This table contains calculated birefringence and Debye temperature for 8 crystals of space group R3m. Method: PBEsol. Code: VASP.

```
crystal     birefringence, extraordinary less ordinary index  elastic Debye temperature (K)
Al4AsP3                                              -0.0014                          483.6
MgScGaO4                                             -0.0782                          595.5
Cs2CdSeSO6                                           -0.1374                          245.1
GaAlN2                                               -0.0022                          724.8
K2IBrO6                                              -0.1488                          257.7
HfGeO3                                               -0.0889                          362.7
KBrO3                                                -0.1448                          270.1
AlBN2                                                -0.0138                         1070.1
```

The table shows a broad positive relation between birefringence and Debye temperature: a higher birefringence usually accompanies a higher Debye temperature. An exception is Al4AsP3: its birefringence is higher than that of AlBN2 (-0.0014 against -0.0138), yet its Debye temperature is lower (483.6 K against 1070.1 K).